### Point defects in crystals that contain sulfur: defect formation energy, outward shift of the neighbours and maximum shift of a host atom

For 9 point defects in crystals that contain sulfur, the defect formation energy, outward shift of the neighbours and maximum shift of a host atom below were calculated with PBE in Quantum ESPRESSO 7.5.

```
crystal  crystal structure                                            defect  defect formation energy (eV)  mean outward shift of neighbours (Å)  max. shift of a host atom (Å)
Cd6Se5S                 Cm        Se vacancy (site 2 of 5), cell of 23 atoms                          2.64                                 -0.15                           0.87
FeS2                  Pnnm                S-on-Fe antisite, cell of 24 atoms                          4.29                                  0.16                           0.18
HfSn3S8               R-3m        S vacancy (next to 3 Sn), cell of 23 atoms                          0.95                                  0.06                           0.54
HfTiS4                   –               Ti vacancy, sheet, cell of 35 atoms                          7.79                                  0.09                           0.33
MoS2                     –                S vacancy, sheet, cell of 35 atoms                          2.31                                  0.00                           0.09
W2MoS6                   –  W vacancy (site 1 of 2), sheet, cell of 26 atoms                          6.72                                  0.02                           0.09
CuS               P6_3/mmc        Cu vacancy (3-fold site), cell of 35 atoms                          0.32                                 -0.04                           0.06
Zn4SeS3               P3m1                S-on-Se antisite, cell of 32 atoms                         -0.29                                 -0.08                           0.10
NbS2                     –                S vacancy, sheet, cell of 35 atoms                          1.54                                  0.25                           0.62
```

The largest maximum shift of a host atom belongs to the Se vacancy in Cd6Se5S, the smallest to the Cu vacancy in CuS. Across these entries, maximum shift of a host atom and outward shift of the neighbours vary without a clear connection. Defect energies are given for neutral defects, with atoms exchanged with the pure elements.